The net spin moment per atom and density of states near the Fermi level shown below were computed for 14 crystals that contain iron using LDA in GPAW. Before these calculations, the crystal structures had been relaxed with PBEsol. The column for mean atomic mass is derived from the chemical formula rather than from the calculations.

```
crystal     structure  mean atomic mass (u)  net moment per atom (μB)  DOS within 0.2 eV of the Fermi level (states/eV per atom)
FeCo             P2/c                 57.39                      2.06                                                       1.21
Fe7Ru           Im-3m                 61.50                      2.00                                                       1.15
Fe2CoPt         P-6m2                 91.43                      1.75                                                       1.20
Fe2PdPt          P3m1                103.30                      1.54                                                       1.09
MnFe        CsCl type                 55.39                      1.47                                                       1.19
MnFe3NiPd          Pm                 64.60                      1.40                                                       1.38
LiFeAgTe2        C2/m                 85.17                      0.63                                                       1.05
Sr2CrFeSe6      Fm-3m                 75.69                      0.58                                                       0.95
FeCoPt2B2        Fmm2                 87.76                      0.54                                                       0.77
CeFeRu           Imma                 99.01                      0.50                                                       1.38
AlFe2B2          Cmmm                 32.06                      0.41                                                       0.64
BaFeO3       P6_3/mmc                 48.23                      0.40                                                       0.31
SrScFe4Ge4       C2/m                 64.65                      0.39                                                       1.06
AlFe2Ir        P4/mmm                 82.72                      0.33                                                       1.41
```

Among these crystals, FeCo has the largest net spin moment per atom, at 2.06 μB, while AlFe2Ir has the smallest, at 0.33 μB. Within this table, the net spin moment per atom and the density of states near the Fermi level show no clear relation to each other.